Maximum atomic spin moment and maximum gap near the Fermi level of point defects in crystals that contain zinc

We calculated the maximum atomic spin moment and maximum gap near the Fermi level of 9 point defects in crystals that contain zinc with PBEsol, using the unnamed code, and collected the results in the table.

```
crystal    crystal structure                                      defect  max. spin moment of an atom (μB)  max. gap near the Fermi level (eV)
ZnAg2O4             I4_1/amd                Zn vacancy, cell of 27 atoms                             0.265                               0.383
ZnAl2O4               spinel                  Ag-doped, cell of 56 atoms                             0.373                               3.130
ZnO                 wurtzite                   N-doped, cell of 36 atoms                             0.254                               0.549
Zn3TeO6                   R3  Zn vacancy (site 3 of 3), cell of 39 atoms                             0.122                               1.317
Mg2ZnO3                P-3m1                                     4.17% N                             0.386                               1.711
Sr2ZnMoO6               I4/m                  Ta-doped, cell of 40 atoms                             0.079                               2.139
ZnI2                       –            S-doped, sheet, cell of 36 atoms                             0.377                               2.232
ZnGeO3                   R-3         Zn-on-Ge antisite, cell of 40 atoms                             0.206                               2.109
ZnGeN2                Pna2_1                   V-doped, cell of 32 atoms                             0.734                               2.077
```

There is no clear tendency between maximum gap near the Fermi level and maximum atomic spin moment among these crystals.